The table below gathers 9 films that contain oxygen and gives their density of states near the Fermi level and work function, all calculated with LDA in CP2K 2026.2. These calculations started from structures already relaxed with r2SCAN.

| crystal | crystal structure | film | DOS within 0.2 eV of the Fermi level (states/eV per atom) | work function (eV) |
|---|---|---|---|---|
| ZrO(10-11) | P-62m | 10.4 Å | 0.29 | 3.51 |
| NaNiO2(100) | C2/m | 7.5 Å | 0.31 | 5.55 |
| Sc2CO(10-10) | R-3m | 3.7 Å | 0.56 | 3.36 |
| NaMoO2(11-20) | R-3m | 4.2 Å | 0.57 | 2.83 |
| Sc6In2O(111) | Fm-3m | 10.3 Å | 1.33 | 4.04 |
| VO2(110) | rutile | 12.8 Å | 0.39 | 5.83 |
| Ca2CuO3(100) | Immm | 4.8 Å | 0.28 | 3.55 |
| Cd5HgO6(010) | C2/m | 15.0 Å | 0.18 | 5.25 |
| Ag3O4(010) | P2_1/c | 9.2 Å | 0.60 | 6.49 |

The highest density of states near the Fermi level in the table belongs to Sc6In2O(111), at 1.33 states/eV per atom, while Cd5HgO6(010) sits at the other end with 0.18 states/eV per atom. Comparing the work function with the density of states near the Fermi level reveals no obvious pattern among these crystals.